Calculated densities of states at the Fermi level of 7 crystals that contain oxygen. Method AM05, program VASP. Geometries come from a relaxation with PBE. Mean atomic mass follows from the formula, not from the calculations.

| crystal | structure | DOS at the Fermi level (states/eV per atom) | mean atomic mass (u) |
|---|---|---|---|
| YCd4PO4 | P4/mmm | 0.02 | 63.35 |
| Ba2TiMnO6 | P4/mmm | 0.15 | 47.35 |
| Ba2HfMnO6 | P4/mmm | 0.17 | 60.41 |
| Ba2ZrMnO6 | P4/mmm | 0.17 | 51.68 |
| Ba2MnSnO6 | P4/mmm | 0.19 | 54.43 |
| BaCaTiNbO6 | P4mm | 0.22 | 41.42 |
| Ni2O3 | R-3c | 0.81 | 33.08 |

Density of states at the Fermi level ranges from 0.02 states/eV per atom for YCd4PO4 to 0.81 states/eV per atom for Ni2O3. Density of states at the Fermi level tends to fall as mean atomic mass rises in this table. For Ba2MnSnO6 the mean atomic mass is higher than for Ba2TiMnO6 (54.43 u, 47.35 u), but the density of states at the Fermi level is higher (0.19 states/eV per atom, 0.15 states/eV per atom). Whether each of these crystals can be made is not shown by such calculations, and some are known only on paper.